We computed the densities of states near the Fermi level of 14 crystals that contain zirconium at the PBE level in SIESTA, and the table gathers the values. We used structures that had previously been relaxed with PBEsol. We include the mean atomic mass for reference. It is obtained from the formula, not computed.

| crystal | mean atomic mass (u) | DOS within 0.2 eV of the Fermi level (states/eV per atom) |
|---|---|---|
| Sr2ZrNbO6 (P4/mmm) | 46 | 0.210 |
| Zr2TiNbSi4 (Pmmm) | 54 | 0.494 |
| Zr3NiSi4 (Pm) | 56 | 0.535 |
| ZrNbMo2Si4 (Pmmm) | 61 | 0.567 |
| ZrTaNb2N4 (Pmm2) | 64 | 0.337 |
| ZrV2 (cubic Laves) | 64 | 1.886 |
| ZrWSi4 (F222) | 65 | 0.299 |
| Zr2TaC2N (P3m1) | 67 | 0.299 |
| Zr2HfN3 (Immm) | 67 | 0.314 |
| Zr2NiPtSi4 (Pm) | 69 | 0.291 |
| Zr2Si (I4/mcm) | 70 | 0.499 |
| ZrHfCN (P4/mmm) | 74 | 0.231 |
| ZrCu (Cm) | 77 | 0.992 |
| ZrTaN (P4/nmm) | 95 | 0.663 |

The mean atomic mass and the density of states near the Fermi level do not appear to be related in any systematic way here. Although their mean atomic mass is nearly identical, 64 u for ZrV2 and 65 u for ZrWSi4, the two differ clearly in density of states near the Fermi level, with 1.886 states/eV per atom and 0.299 states/eV per atom. The density of states near the Fermi level ranges from 0.210 states/eV per atom for Sr2ZrNbO6 to 1.886 states/eV per atom for ZrV2.